The density of states near the Fermi level and defect formation energy of point defects in crystals that contain zirconium

We have now completed r2SCAN calculations in VASP for 17 point defects in crystals that contain zirconium, and the table below gives the resulting density of states near the Fermi level and defect formation energy for each of them.

```
crystal,crystal structure,defect,DOS within 0.4 eV of the Fermi level (states/eV per atom),defect formation energy (eV)
Zr2Fe,I4/mcm,"Zr interstitial, cell of 25 atoms",1.0,3.602
ZrWSi,P-62m,"Zr-on-W antisite, cell of 27 atoms",0.7,-0.293
Zr2Al3Au,R-3m,"Au vacancy, cell of 47 atoms",0.7,3.070
Zr4O,R-3,"Zr vacancy (14-fold site), cell of 29 atoms",0.7,2.943
ScZrHg6,P-6m2,"Zr-on-Hg antisite (site 1 of 2), cell of 24 atoms",0.6,0.161
Zr3CN,R-3,"C-on-N antisite, cell of 30 atoms",0.6,2.110
Zr2TiPtSi4,Pm,"Zr vacancy (15-fold site), cell of 31 atoms",0.5,2.774
Zr3InN2,P6_3/mmc,"Zr vacancy (3-fold site), cell of 35 atoms",0.4,2.506
Zr2Ti3N5,C2/m,"Zr-on-Ti antisite (site 1 of 2), cell of 30 atoms",0.4,0.129
Sc8ZrN6,R-3,"Zr-on-Sc antisite (3-fold site), cell of 30 atoms",0.4,0.417
Zr2HfTiN4,R3m,"B interstitial, cell of 33 atoms",0.3,4.847
Zr2TiN3,I4/mmm,"Zr vacancy, cell of 29 atoms",0.3,2.701
Zr2HfTi2N5,Cm,"Ti vacancy (site 1 of 2), cell of 29 atoms",0.3,2.174
ZrHfH4,Imma,"H vacancy (next to 6 H, 3 Hf and 1 Zr), cell of 23 atoms",0.2,0.784
ZrHf4C5,C2/m,"Hf interstitial, cell of 31 atoms",0.2,10.320
ZrSi2,Cmcm,"Zr vacancy, cell of 53 atoms",0.2,1.806
ZrHfTa2O8,Pm,"O interstitial, cell of 25 atoms",0.2,-2.941
```

As far as this table shows, the defect formation energy and the density of states near the Fermi level vary independently of each other. The highest defect formation energy in the table belongs to the Hf interstitial in ZrHf4C5 (10.320 eV), and the lowest to the O interstitial in ZrHfTa2O8 (-2.941 eV).